**Table of formation energy, density and mean nearest-neighbour distance for crystals of space group P6_3/mmc**

I ran MACE-MPA-0 calculations in MACE for 14 crystals of space group P6_3/mmc, and the table gives the formation energy, density and mean nearest-neighbour distance that came out of them. The column for mean atomic mass needs no calculation. It follows from the formula of each crystal.

| crystal | formation energy (eV/atom) | density (g/cm³) | mean atomic mass (u) | mean nearest-neighbour distance (Å) |
|---|---|---|---|---|
| Re2Si | 0.13 | 15.9 | 134 | 2.523 |
| Cu3Au | -0.04 | 11.8 | 97 | 2.614 |
| Mo3Ge | 0.07 | 10.0 | 90 | 2.720 |
| NbCo3 | -0.15 | 9.2 | 67 | 2.497 |
| Fe2Ge | -0.04 | 8.3 | 61 | 2.420 |
| ZrMn2 | -0.23 | 7.7 | 67 | 2.607 |
| AgBiO2 | -0.91 | 7.7 | 87 | 2.171 |
| LuYO3 | -3.72 | 7.0 | 62 | 2.185 |
| Nb2PC | -0.80 | 6.9 | 57 | 2.322 |
| MnNiSi | -0.46 | 6.8 | 47 | 2.374 |
| CoGe | 0.21 | 6.5 | 66 | 2.319 |
| CsLaO2 | -2.71 | 5.8 | 76 | 2.658 |
| Zr2Al3C4 | -0.53 | 4.8 | 35 | 2.117 |
| Ti3C2 | -0.73 | 4.4 | 34 | 2.099 |

On the whole, the mean atomic mass is higher where the mean nearest-neighbour distance is larger, though not in every case. Compare Fe2Ge with AgBiO2. Although Fe2Ge has the larger mean nearest-neighbour distance, 2.420 Å against 2.171 Å, its mean atomic mass of 61 u is lower than that of AgBiO2, 87 u.